# Calculated maximum zone-centre phonon frequency without LO shift, minimum optical phonon frequency and Young's modulus for crystals of space group P-4m2

What follows is a table of 9 crystals of space group P-4m2. The maximum zone-centre phonon frequency without LO shift, minimum optical phonon frequency and Young's modulus in it were calculated at the AM05 level with SIESTA 5.4.2.

```
crystal     max. phonon at Γ, no LO shift (cm⁻¹)  min. optical phonon at Γ (cm⁻¹)  Young's modulus (GPa)
GaBN2                                     946.66                           338.85                    440
YGaN2                                     597.24                           158.60                     89
KMgScN2                                   507.48                            55.04                     59
Al4AsP3                                   460.73                            93.75                    113
Al2SbP                                    388.09                            95.21                     93
Ga2SbP                                    324.50                            68.65                     97
NaLiHgTe2                                 284.85                            29.97                     29
Rb3K3Cu2O2                                282.08                            33.41                     31
Rb3K3Ag2O2                                271.35                            36.86                     28
```

The highest Young's modulus in the table belongs to GaBN2 (440 GPa). The lowest belongs to Rb3K3Ag2O2 (28 GPa). There is a general tendency for the Young's modulus to be higher when the minimum optical phonon frequency is higher, but it is a tendency, not a strict rule. For YGaN2 and Al4AsP3, the minimum optical phonon frequency is 158.60 cm⁻¹ and 93.75 cm⁻¹, and the Young's modulus is 89 GPa and 113 GPa. Here the crystal with the higher minimum optical phonon frequency has the lower Young's modulus, against the tendency.